## Net spin moment per atom and band gap of crystals that contain manganese

This table lists the net spin moment per atom and band gap of 6 crystals that contain manganese, calculated with PBE+U in VASP 6.6.1. The crystal structures were relaxed beforehand with PBE. The column of mean atomic mass is computed from composition, not from the calculations.

```
crystal      structure  net moment per atom (μB)  band gap (eV)  mean atomic mass (u)
Li6MnCl8         Fm-3m                       0.3           4.78                  25.3
VMnO4           Pmn2_1                       0.7           0.67                  28.3
Na6MnCl8         Fm-3m                       0.3           4.29                  31.8
K6MnCl8          Fm-3m                       0.3           4.18                  38.2
Ba2MnCoO6       P4/mmm                       0.7           0.00                  48.5
Mn2In2N3Cl3      P-6m2                       0.7           0.00                  48.8
```

Moving down the group gives a band gap that decreases without exception: Li6MnCl8 4.78 eV, Na6MnCl8 4.29 eV, K6MnCl8 4.18 eV. A larger band gap goes, for most of the crystals, with a smaller net spin moment per atom.